Computed minimum direct gap and ionisation energy, films with (11-20) faces

The table lists the minimum direct gap and ionisation energy of 13 films with (11-20) faces, calculated with PBEsol in GPAW 26.7.0. Structures: relaxed with r2SCAN before the calculations reported here.

```
crystal	crystal structure	film	minimum direct gap (eV)	ionisation energy (eV)
NaSnP(11-20)	P6_3mc	9.8 Å	0.276	3.761
In2SbAs(11-20)	R3m	8.9 Å	0.786	4.662
HfSiC2(11-20)	R3m	9.8 Å	0.903	3.792
AlSb(11-20)	wurtzite	6.5 Å	0.987	5.130
Al2SbP(11-20)	R3m	12.4 Å	1.040	4.914
ZnHgTeSe(11-20)	P3m1	8.6 Å	1.136	5.451
Si5Sn(11-20)	P3m1	7.9 Å, H-capped	1.165	4.567
YTlS2(11-20)	R-3m	5.9 Å	1.217	4.255
HgGeS(11-20)	P3m1	7.1 Å	1.219	5.275
GaInAs2(11-20)	P3m1	6.2 Å	1.259	5.207
MgZnO2(11-20)	P3m1	8.2 Å	2.075	5.724
Zn2BeS3(11-20)	P3m1	5.5 Å	2.787	6.251
MgSe(11-20)	–	8 Å, Se at the surface	2.842	6.289
```

Crystals with a larger minimum direct gap mostly have a higher ionisation energy. An exception: YTlS2(11-20) has a larger minimum direct gap than AlSb(11-20) (1.217 eV against 0.987 eV), and still its ionisation energy of 4.255 eV is lower than that of AlSb(11-20), 5.130 eV. Another exception follows from Si5Sn(11-20) and Al2SbP(11-20). Although Si5Sn(11-20) has a larger minimum direct gap (1.165 eV, against 1.040 eV for Al2SbP(11-20)), its ionisation energy is lower: 4.567 eV against 4.914 eV. MgSe(11-20) has the largest minimum direct gap in the table, 2.842 eV. NaSnP(11-20) has the smallest minimum direct gap, 0.276 eV. With almost equal minimum direct gap, 1.217 eV for YTlS2(11-20) and 1.219 eV for HgGeS(11-20), the two still differ clearly in ionisation energy, 4.255 eV against 5.275 eV.